# Calculated volume per atom and density of crystals that contain rhenium

We calculated the volume per atom and density of 7 crystals that contain rhenium with PET-OMat-S in UPET, and the table summarizes the results. The mean atomic mass is included for reference. It is fixed by the formula, not computed.

| crystal | structure | mean atomic mass (u) | volume per atom (Å³) | density (g/cm³) |
|---|---|---|---|---|
| ZrHfVRe3 | P6_3mc | 146.55 | 17.219 | 14.1 |
| TaRe | Cmmm | 183.58 | 16.447 | 18.5 |
| IrRe3 | I4/mmm | 187.71 | 14.872 | 21.0 |
| ZnRe | CsCl type | 125.80 | 14.134 | 14.8 |
| ReO3 | P6_322 | 58.55 | 11.775 | 8.3 |
| Cu2IrReN6 | R-3 | 58.96 | 10.468 | 9.4 |
| ReB2 | R-3m | 69.28 | 9.116 | 12.6 |

The mean atomic mass and the volume per atom tend to go together in this table: a higher mean atomic mass usually comes with a larger volume per atom. Compare IrRe3 with ZrHfVRe3. Although IrRe3 has the higher mean atomic mass (187.71 u versus 146.55 u), its volume per atom of 14.872 Å³ is smaller than the 17.219 Å³ of ZrHfVRe3. ZrHfVRe3 has the largest volume per atom in the table (17.219 Å³), and ReB2 the smallest (9.116 Å³).